## Computed density, volume per atom, effective electron mass and band gap of crystals that contain chlorine

All values in the table come from LDA calculations in CP2K, and they cover the density, volume per atom, effective electron mass and band gap of 10 crystals that contain chlorine.

```
crystal       structure  density (g/cm³)  volume per atom (Å³)  electron mass (mₑ)  band gap (eV)
ZrPCl              P3m1             3.97                  22.0                0.98          1.601
CsCl          rock salt             3.60                  38.8                2.08          4.751
Na5BrCl4           R-3m             2.60                  21.5                0.36          4.106
Cs2Ga2Br3Cl3       Fmm2             4.37                  28.6                0.25          0.603
CsMgCl3            R-3m             3.41                  25.7                0.41          4.733
AlClO              Pmmn             3.06                  14.2                0.38          5.717
Ag4I3Cl            P3m1             6.30                  27.9                0.20          0.773
AlCuBr2Cl2           Cm             4.04                  22.0                0.36          1.375
CuBiAsCl           P3m1             6.14                  25.9                0.40          0.599
Ca3SbCl3          Pm-3m             2.95                  28.0                0.37          1.542
```

On the whole, the density falls as the band gap rises in this table. CsCl doesn't follow this. Its band gap is larger than that of Ca3SbCl3 (4.751 eV against 1.542 eV), yet its density, 3.60 g/cm³, is higher than the 2.95 g/cm³ of Ca3SbCl3.

The same goes for AlClO compared with Na5BrCl4. Its band gap is larger, 5.717 eV versus 4.106 eV, but its density, at 3.06 g/cm³, is higher than the 2.60 g/cm³ of Na5BrCl4. The largest band gap belongs to AlClO (5.717 eV), while CuBiAsCl has the smallest (0.599 eV). Cs2Ga2Br3Cl3 and CuBiAsCl have nearly the same band gap (0.603 eV and 0.599 eV), but clearly different values of the density: 4.37 g/cm³ against 6.14 g/cm³.